Below are the surface energy and mean nearest-neighbour distance of 9 films that contain gold. All values were calculated with PBEsol in VASP 6.6.1.

| crystal | crystal structure | film | surface energy (J/m²) | mean nearest-neighbour distance (Å) |
|---|---|---|---|---|
| Hf2CoAuSn2(11-20) | R3m | 8.8 Å | 1.932 | 2.560 |
| MnAu2(001) | I4/mmm | 17.2 Å | 1.620 | 2.739 |
| Cu5Au2(100) | C2/m | 13.1 Å | 1.455 | 2.537 |
| CuAu(110) | P4/mmm | 16.0 Å | 1.419 | 2.658 |
| CuAgAuSn(11-20) | P3m1 | 4.2 Å | 0.848 | 2.565 |
| Li2AuSn(110) | F-43m | 9.1 Å | 0.802 | 2.683 |
| CuAgAu2Sn2(001) | Immm | 6.8 Å | 0.736 | 2.799 |
| In2AuSn2(010) | Fmm2 | 9.7 Å | 0.447 | 2.991 |
| AuPdSn8(010) | C222 | 5.8 Å | 0.391 | 2.754 |

- As a tendency, the surface energy decreases as the mean nearest-neighbour distance increases, so crystals with a larger mean nearest-neighbour distance mostly show a lower surface energy.
- The tendency does not hold for MnAu2(001) and CuAgAuSn(11-20). Although the mean nearest-neighbour distance of MnAu2(001) is larger (2.739 Å against 2.565 Å), its surface energy is higher (1.620 J/m² against 0.848 J/m²).
- MnAu2(001) and AuPdSn8(010) have nearly the same mean nearest-neighbour distance (2.739 Å and 2.754 Å) but clearly different surface energies (1.620 J/m² and 0.391 J/m²).
- In2AuSn2(010) has the largest mean nearest-neighbour distance in the table, 2.991 Å, and Cu5Au2(100) has the smallest, 2.537 Å.